Crystals that contain selenium and their density, mean nearest-neighbour distance, minimum direct gap and effective hole mass

The table below lists density, mean nearest-neighbour distance, minimum direct gap and effective hole mass for 10 crystals that contain selenium, all calculated at the r2SCAN level with the unnamed code.

| crystal | density (g/cm³) | mean nearest-neighbour distance (Å) | minimum direct gap (eV) | hole mass (mₑ) |
|---|---|---|---|---|
| K3PSe2S2 (Fmm2) | 2.6 | 2.501 | 2.5 | 1.26 |
| Li2ZnGeTe2Se2 (P1) | 4.4 | 2.488 | 1.8 | 0.41 |
| VBiSe4 (Cmcm) | 5.1 | 2.343 | 0.7 | 1.02 |
| CdSe (zinc blende) | 5.5 | 2.656 | 1.0 | 0.23 |
| Zn3CdTe2Se2 (P3m1) | 5.5 | 2.554 | 0.4 | 0.30 |
| Zn3Cd2Te3Se2 (Cm) | 5.6 | 2.561 | 1.2 | 0.24 |
| MgPb2Te2Se (I4/mmm) | 6.8 | 2.868 | 1.4 | 0.16 |
| Tl3AsSe2S (Cm) | 7.1 | 2.645 | 1.0 | 0.45 |
| HfCu2Se3 (C2/m) | 7.2 | 2.437 | 0.8 | 0.51 |
| Sr2Au2SeSF2 (P4mm) | 7.7 | 2.613 | 0.7 | 0.66 |

Where the effective hole mass is larger, the mean nearest-neighbour distance is usually smaller. The trend does not hold for Sr2Au2SeSF2 and Li2ZnGeTe2Se2. Although Sr2Au2SeSF2 has the larger effective hole mass (0.66 mₑ against 0.41 mₑ), its mean nearest-neighbour distance is larger: 2.613 Å against 2.488 Å. The largest effective hole mass in the table belongs to K3PSe2S2, at 1.26 mₑ, and the smallest to MgPb2Te2Se, at 0.16 mₑ. For the rest of the table the mean effective hole mass is 0.69 mₑ, whereas the 4 crystals that contain tellurium average 0.28 mₑ.